Crystals of three elements: calculated band gaps

Calculated values of the band gaps are presented for 9 crystals of three elements. The calculations were carried out with SIESTA 5.4.2 at the PBEsol+D3(BJ) level. The calculations employ structures relaxed in advance with r2SCAN. Values of the mean atomic mass are derived from the formula rather than from the calculations.

| crystal | structure | mean atomic mass (u) | band gap (eV) |
|---|---|---|---|
| KIO3 | R3m | 43 | 2.41 |
| Ba2Sb2O5 | P2_1/c | 66 | 1.67 |
| Si7SnC8 | F-43m | 26 | 1.33 |
| KInTe2 | I4/mcm | 102 | 1.00 |
| NaInTe2 | I4/mcm | 98 | 0.65 |
| AlGa7C6 | Pm | 42 | 0.35 |
| GaInS3 | R3c | 56 | 0.25 |
| MgBi2O6 | P4_2/mnm | 60 | 0.18 |
| Si3As3N | P6_3/m | 46 | 0.17 |

The data provide no clear evidence of a correlation between the band gap and the mean atomic mass.